Fermi velocity and density of states near the Fermi level were calculated for 13 crystals that contain copper with r2SCAN in VASP and are collected below. Input structures: relaxed with PBEsol. The mean atomic mass needs no calculation and is given from the formula.

```json
[
  {"crystal": "CuPtIr (P3m1)", "mean Fermi velocity (×10⁵ m/s)": 3.5, "mean atomic mass (u)": 150.3, "DOS within 0.2 eV of the Fermi level (states/eV per atom)": 1.240},
  {"crystal": "CoNiCu (P3m1)", "mean Fermi velocity (×10⁵ m/s)": 3.5, "mean atomic mass (u)": 60.4, "DOS within 0.2 eV of the Fermi level (states/eV per atom)": 0.926},
  {"crystal": "Co2NiCu (Imm2)", "mean Fermi velocity (×10⁵ m/s)": 3.3, "mean atomic mass (u)": 60.0, "DOS within 0.2 eV of the Fermi level (states/eV per atom)": 0.839},
  {"crystal": "Nb2Cu (P4/mmm)", "mean Fermi velocity (×10⁵ m/s)": 4.9, "mean atomic mass (u)": 83.1, "DOS within 0.2 eV of the Fermi level (states/eV per atom)": 0.623},
  {"crystal": "Mn2AlCu (Pmmm)", "mean Fermi velocity (×10⁵ m/s)": 3.7, "mean atomic mass (u)": 50.1, "DOS within 0.2 eV of the Fermi level (states/eV per atom)": 0.609},
  {"crystal": "CuAuO2 (R-3m)", "mean Fermi velocity (×10⁵ m/s)": 3.5, "mean atomic mass (u)": 73.1, "DOS within 0.2 eV of the Fermi level (states/eV per atom)": 0.456},
  {"crystal": "AlNiCu (Imm2)", "mean Fermi velocity (×10⁵ m/s)": 6.5, "mean atomic mass (u)": 49.7, "DOS within 0.2 eV of the Fermi level (states/eV per atom)": 0.438},
  {"crystal": "AlNiCu (Pmmm)", "mean Fermi velocity (×10⁵ m/s)": 6.6, "mean atomic mass (u)": 49.7, "DOS within 0.2 eV of the Fermi level (states/eV per atom)": 0.397},
  {"crystal": "CoCu2 (fluorite)", "mean Fermi velocity (×10⁵ m/s)": 7.3, "mean atomic mass (u)": 62.0, "DOS within 0.2 eV of the Fermi level (states/eV per atom)": 0.383},
  {"crystal": "CuPtSn2 (P-3m1)", "mean Fermi velocity (×10⁵ m/s)": 9.8, "mean atomic mass (u)": 124.0, "DOS within 0.2 eV of the Fermi level (states/eV per atom)": 0.336},
  {"crystal": "In2CuAg (P3m1)", "mean Fermi velocity (×10⁵ m/s)": 9.7, "mean atomic mass (u)": 100.3, "DOS within 0.2 eV of the Fermi level (states/eV per atom)": 0.330},
  {"crystal": "InCu2Ag (F-43m)", "mean Fermi velocity (×10⁵ m/s)": 13.5, "mean atomic mass (u)": 87.4, "DOS within 0.2 eV of the Fermi level (states/eV per atom)": 0.253},
  {"crystal": "LiCu2Si (Heusler)", "mean Fermi velocity (×10⁵ m/s)": 11.0, "mean atomic mass (u)": 40.5, "DOS within 0.2 eV of the Fermi level (states/eV per atom)": 0.214}
]
```

The highest Fermi velocity belongs to InCu2Ag (13.5 ×10⁵ m/s) and the lowest to Co2NiCu (3.3 ×10⁵ m/s). Crystals with a higher Fermi velocity mostly have a lower density of states near the Fermi level.

CuPtIr vs Co2NiCu: the Fermi velocity of CuPtIr is higher (3.5 ×10⁵ m/s vs 3.3 ×10⁵ m/s), its density of states near the Fermi level higher (1.240 states/eV per atom vs 0.839 states/eV per atom). Contrary to the trend. One more deviation concerns Nb2Cu and CuAuO2. Of the two, Nb2Cu has the higher Fermi velocity, 4.9 ×10⁵ m/s to 3.5 ×10⁵ m/s. Its density of states near the Fermi level (0.623 states/eV per atom) is nevertheless higher than that of CuAuO2 (0.456 states/eV per atom).